Overview of point defects in crystals that contain silicon with calculated maximum gap near the Fermi level and maximum atomic spin moment

This table gives calculated values, not measured ones: the maximum gap near the Fermi level and maximum atomic spin moment of 16 point defects in crystals that contain silicon, obtained with HSE03 in VASP. Before these calculations, we relax all crystal structures with PBEsol.

| crystal | crystal structure | defect | max. gap near the Fermi level (eV) | max. spin moment of an atom (μB) |
|---|---|---|---|---|
| SiGe5N8 | Pm | Ge vacancy (site 3 of 5), cell of 27 atoms | 1.538 | 0.8 |
| SiSn3O8 | Cmmm | Sn vacancy (site 1 of 2), cell of 23 atoms | 1.079 | 0.7 |
| TiSiN2O | Cc | 25% Cl | 2.231 | 0.6 |
| SiO2 | P4_2/mnm | Si vacancy, cell of 23 atoms | 5.503 | 0.5 |
| Mg2SiGeN4 | Pc | Mg vacancy (site 1 of 2), cell of 31 atoms | 3.285 | 0.5 |
| SiGeN2O | P2_1 | 16.7% B | 4.090 | 0.4 |
| Si3Ge3N8 | P-6 | C-doped, cell of 28 atoms | 1.564 | 0.4 |
| SiGe2SnO8 | Imm2 | 25% B | 2.889 | 0.3 |
| Si2GeN4 | P2_1/m | Ga-doped, cell of 28 atoms | 4.176 | 0.3 |
| Si5GeN8 | Pm | N vacancy (site 1 of 8), cell of 27 atoms | 1.777 | 0.2 |
| HfSiO4 | F-43m | Ag-doped, cell of 24 atoms | 2.395 | 0.2 |
| MgSiN2 | Pna2_1 | 25% Al | 4.490 | 0.2 |
| SiGe2Sn3N8 | C2/m | In-doped, cell of 28 atoms | 1.145 | 0.2 |
| TiSiC2 | P6_3mc | Sc-doped, cell of 32 atoms | 1.434 | 0.1 |
| Si3N4 | I-43d | Al-doped, cell of 28 atoms | 4.893 | 0.1 |
| Si | Cmcm | Si vacancy (site 2 of 3), cell of 59 atoms | 0.241 | 0.0 |

The maximum gap near the Fermi level ranges from 0.241 eV for the Si vacancy in Si to 5.503 eV for the Si vacancy in SiO2. Across these crystals, knowing the maximum atomic spin moment tells little about the maximum gap near the Fermi level.